## Effective electron mass, minimum direct gap and effective hole mass across a set of crystals that contain oxygen

We calculated the effective electron mass, minimum direct gap and effective hole mass of 15 crystals that contain oxygen with PBEsol, running the calculations in Quantum ESPRESSO 7.5. The table gathers the results. Unlike the other values, the mean atomic mass is simply worked out from the formula of each crystal.

```json
[
  {"crystal": "Li4Ti2SiSnO10 (P-4m2)", "electron mass (mₑ)": 2.19, "minimum direct gap (eV)": 3.41, "mean atomic mass (u)": 24, "hole mass (mₑ)": 1.587},
  {"crystal": "LiCO2 (P2_1/c)", "electron mass (mₑ)": 2.58, "minimum direct gap (eV)": 3.37, "mean atomic mass (u)": 13, "hole mass (mₑ)": 1.765},
  {"crystal": "KCd2BO3F2 (R32)", "electron mass (mₑ)": 0.56, "minimum direct gap (eV)": 2.95, "mean atomic mass (u)": 40, "hole mass (mₑ)": 2.183},
  {"crystal": "HfTiPb2O6 (R3m)", "electron mass (mₑ)": 1.18, "minimum direct gap (eV)": 2.73, "mean atomic mass (u)": 74, "hole mass (mₑ)": 0.612},
  {"crystal": "K2SnO3 (Pnma)", "electron mass (mₑ)": 0.42, "minimum direct gap (eV)": 2.31, "mean atomic mass (u)": 41, "hole mass (mₑ)": 3.385},
  {"crystal": "Sr4Ti3O10 (I4/mmm)", "electron mass (mₑ)": 0.60, "minimum direct gap (eV)": 2.17, "mean atomic mass (u)": 38, "hole mass (mₑ)": 1.434},
  {"crystal": "WSiSn2O8 (R3m)", "electron mass (mₑ)": 0.67, "minimum direct gap (eV)": 2.07, "mean atomic mass (u)": 48, "hole mass (mₑ)": 3.165},
  {"crystal": "ZnCdGeSnO6 (R3)", "electron mass (mₑ)": 0.19, "minimum direct gap (eV)": 1.62, "mean atomic mass (u)": 47, "hole mass (mₑ)": 2.421},
  {"crystal": "Ag2SO4 (Fddd)", "electron mass (mₑ)": 0.48, "minimum direct gap (eV)": 1.38, "mean atomic mass (u)": 45, "hole mass (mₑ)": 1.170},
  {"crystal": "Sn2Pb4Bi2O13 (Imm2)", "electron mass (mₑ)": 0.47, "minimum direct gap (eV)": 1.35, "mean atomic mass (u)": 81, "hole mass (mₑ)": 1.726},
  {"crystal": "Al2CO (P-4m2)", "electron mass (mₑ)": 0.25, "minimum direct gap (eV)": 1.21, "mean atomic mass (u)": 20, "hole mass (mₑ)": 0.690},
  {"crystal": "TiSi3O8 (P2/m)", "electron mass (mₑ)": 1.09, "minimum direct gap (eV)": 1.19, "mean atomic mass (u)": 22, "hole mass (mₑ)": 1.562},
  {"crystal": "LiInO2 (P-6m2)", "electron mass (mₑ)": 0.17, "minimum direct gap (eV)": 1.04, "mean atomic mass (u)": 38, "hole mass (mₑ)": 0.944},
  {"crystal": "MgZn4O5 (P6_3mc)", "electron mass (mₑ)": 0.19, "minimum direct gap (eV)": 1.03, "mean atomic mass (u)": 37, "hole mass (mₑ)": 0.841},
  {"crystal": "MgZn2CdO4 (Ima2)", "electron mass (mₑ)": 0.19, "minimum direct gap (eV)": 0.89, "mean atomic mass (u)": 41, "hole mass (mₑ)": 0.565}
]
```

For minimum direct gap, the table runs from 0.89 eV for MgZn2CdO4 up to 3.41 eV for Li4Ti2SiSnO10. In this table, effective electron mass and minimum direct gap tend to move in the same direction, with a larger effective electron mass in most cases pairing with a larger minimum direct gap. TiSi3O8 and K2SnO3 run against this tendency. TiSi3O8 has the larger effective electron mass of the two (1.09 mₑ and 0.42 mₑ), while its minimum direct gap is smaller (1.19 eV and 2.31 eV). Splitting the table helps here. Crystals that contain zinc, 3 in all, average 1.18 eV in minimum direct gap, and the rest average 2.10 eV.